Calculations with PBEsol in VASP supplied the maximum atomic spin moment and defect formation energy shown here for 14 hafnium vacancies.

\begin{tabular}{lrrrr}
\hline
crystal & crystal structure & defect & max. spin moment of an atom (μB) & defect formation energy (eV) \\
\hline
Hf2Mn & Fd-3m & Hf vacancy (14-fold site), cell of 23 atoms & 1.55 & 3.70 \\
HfSiO4 & F-43m & Hf vacancy, cell of 23 atoms & 0.66 & 18.21 \\
ZrHfO4 & C2/m & Hf vacancy, cell of 35 atoms & 0.64 & 18.29 \\
HfTiO4 & P2\_1 & Hf vacancy, cell of 23 atoms & 0.58 & 15.12 \\
MgHfO3 & R3c & Hf vacancy, cell of 39 atoms & 0.55 & 17.05 \\
Hf2SiSnO8 & Imm2 & Hf vacancy (site 2 of 2), cell of 23 atoms & 0.52 & 16.61 \\
HfO2 & I4\_1/amd & Hf vacancy, cell of 29 atoms & 0.52 & 18.43 \\
Hf2GeSnO8 & Pmmm & Hf vacancy (site 2 of 3), cell of 23 atoms & 0.49 & 17.03 \\
HfSnO4 & P-42\_1m & Hf vacancy, cell of 47 atoms & 0.45 & 17.93 \\
Hf3TiO8 & I-42m & Hf vacancy (8-fold site), cell of 23 atoms & 0.42 & 17.10 \\
ZrHf3O8 & Pmm2 & Hf vacancy (site 1 of 2), cell of 23 atoms & 0.42 & 17.09 \\
ZrHfN2Cl2 & – & Hf vacancy, sheet, cell of 23 atoms & 0.32 & 12.55 \\
Hf2SiGeO8 & I-4m2 & Hf vacancy (site 2 of 2), cell of 47 atoms & 0.32 & 18.76 \\
HfTiVN3 & P3m1 & Hf vacancy, cell of 23 atoms & 0.00 & 2.35 \\
\hline
\end{tabular}

Between defect formation energy and maximum atomic spin moment, the table shows no evident link. The Hf vacancy in Hf2Mn has the largest maximum atomic spin moment in the table, at 1.55 μB, and the Hf vacancy in HfTiVN3 the smallest, at 0.00 μB. Each defect is neutral, and its energy assumes atoms exchanged with the pure elements.